### Numerical experiment: mean nearest-neighbour distance and density of crystals that contain niobium

The following table gives the mean nearest-neighbour distance and density of 14 crystals that contain niobium. The values are results of revTPSS calculations carried out in VASP 6.6.1. Unlike the other quantities, the mean atomic mass requires no calculation beyond the formula.

```
crystal,mean nearest-neighbour distance (Å),mean atomic mass (u),density (g/cm³)
Li2NbVO6 (Fm-3m),2.05,25,3.68
Li2NbBiO6 (Fm-3m),2.17,41,5.10
NbCoSi (half-Heusler),2.42,60,6.88
TiTaNbN3 (P-6m2),2.18,61,9.72
TiTaNbAl9 (Fmm2),2.69,47,5.00
NbO2 (rutile),2.04,42,5.67
KNaTaNbO6 (F-43m),2.16,43,5.65
NbMoN2 (P-3m1),2.20,54,8.58
TiNbCN (R3m),2.16,42,6.66
NbCoGe (half-Heusler),2.44,75,8.36
NbRe2 (I4/mmm),2.72,155,16.47
NbAs (I4_1md),2.61,84,8.07
TiNbAl5Mo (P4/mmm),2.77,46,4.92
Li2TaNbO6 (R-3),1.99,38,5.88
```

The mean atomic mass and the mean nearest-neighbour distance broadly go together: crystals whose mean atomic mass is higher mostly have a larger mean nearest-neighbour distance. TiTaNbN3 and TiNbAl5Mo do not fit the pattern. With 61 u, TiTaNbN3 has a higher mean atomic mass than TiNbAl5Mo with 46 u, yet the mean nearest-neighbour distance of TiTaNbN3 (2.18 Å) is smaller than that of TiNbAl5Mo (2.77 Å). The largest mean nearest-neighbour distance belongs to TiNbAl5Mo (2.77 Å) and the smallest to Li2TaNbO6 (1.99 Å).